## Calculated density of states near the Fermi level and formation energy of crystals that contain silver

The table lists density of states near the Fermi level and formation energy for 14 crystals that contain silver, calculated with PBEsol in CP2K. The mean atomic mass is not a calculated result. It follows from the chemical formula.

```
crystal              mean atomic mass (u)  DOS within 0.2 eV of the Fermi level (states/eV per atom)  formation energy (eV/atom)
Cs2AgSbBr6 (P4/mmm)                    97                                                       0.14                     −1.1952
Y2AgGe2 (P4/mbm)                       86                                                       0.50                     −0.7625
Al6CoCu2Ag (P3m1)                      46                                                       0.20                     −0.2423
ZnAg (CsCl type)                       87                                                       0.24                     −0.0646
AgAu4PdSn2 (R3m)                      155                                                       0.31                     −0.0590
Ag3Au (Pmm2)                          130                                                       0.25                     −0.0347
CdAg5Sn2 (Pmm2)                       111                                                       0.25                     −0.0160
CdAg5Ge2 (Pmm2)                       100                                                       0.27                      0.0367
AgAu2 (P6_3/mmc)                      167                                                       0.26                      0.0413
NiCu4Ag3 (Pmm2)                        80                                                       0.31                      0.1192
Ag5Ge2 (R-3m)                          98                                                       0.32                      0.1259
CoAgGe2 (Pmn2_1)                       78                                                       0.41                      0.1341
CuAgIrRu (P3m1)                       116                                                       0.74                      0.1863
ZnAgRe2 (P4/mmm)                      136                                                       0.78                      0.6060
```

- Cs2AgSbBr6 has the lowest density of states near the Fermi level in the table, at 0.14 states/eV per atom. The highest density of states near the Fermi level, 0.78 states/eV per atom, is found for ZnAgRe2.
- The table shows a tendency for the formation energy to be higher in crystals whose density of states near the Fermi level is higher.
- The tendency does not hold in every case. Compare Y2AgGe2 and AgAu2: the former has the higher density of states near the Fermi level (0.50 states/eV per atom against 0.26 states/eV per atom), but its formation energy is lower (−0.7625 eV/atom against 0.0413 eV/atom).